### Calculated minimum direct gap, effective electron mass and effective hole mass for crystals that contain arsenic

We calculated minimum direct gap, effective electron mass and effective hole mass for 10 crystals that contain arsenic with PBE+D3(BJ) in CP2K 2026.2, and the results are collected in the table below. Before these calculations, the structures were relaxed with a different method, PBEsol. The mean atomic mass in the table is not a calculated result. It follows directly from the formula.

| crystal | minimum direct gap (eV) | electron mass (mₑ) | mean atomic mass (u) | hole mass (mₑ) |
|---|---|---|---|---|
| Al2GaSb2As (Imm2) | 0.63 | 0.153 | 74 | 0.131 |
| Al4Sb3As (P-43m) | 0.94 | 0.172 | 69 | 0.183 |
| Ga5As3P2 (R3m) | 0.86 | 0.066 | 64 | 0.129 |
| Ga5As2P3 (Cm) | 1.22 | 0.078 | 59 | 0.160 |
| AlGa5As2P4 (Cm) | 1.36 | 0.128 | 54 | 0.193 |
| AlGa4AsP4 (Imm2) | 1.50 | 0.293 | 50 | 0.214 |
| Al2AsP (R3m) | 2.21 | 0.319 | 40 | 0.283 |
| Al3AsP2 (P3m1) | 2.40 | 0.329 | 36 | 0.316 |
| Mg6AsP3 (R-3m) | 0.79 | 0.119 | 31 | 0.436 |
| Li3As (P6_3/mmc) | 1.97 | 0.286 | 24 | 0.507 |

Of all the crystals listed, Al3AsP2 has the largest effective electron mass (0.329 mₑ) and Ga5As3P2 the smallest (0.066 mₑ). In most cases a larger minimum direct gap goes along with a larger effective electron mass. Ga5As2P3 and Al2GaSb2As are a case where it does not hold. Ga5As2P3 has 1.22 eV for minimum direct gap and Al2GaSb2As has 0.63 eV, yet the effective electron mass of Ga5As2P3 is smaller, at 0.078 mₑ against 0.153 mₑ. Another exception is AlGa5As2P4 compared with Al4Sb3As. AlGa5As2P4 has the larger minimum direct gap (1.36 eV against 0.94 eV), yet its effective electron mass of 0.128 mₑ is smaller than the 0.172 mₑ of Al4Sb3As. Taking the 5 crystals that contain gallium as one group, their mean effective electron mass is 0.144 mₑ, while the rest of the table averages 0.245 mₑ.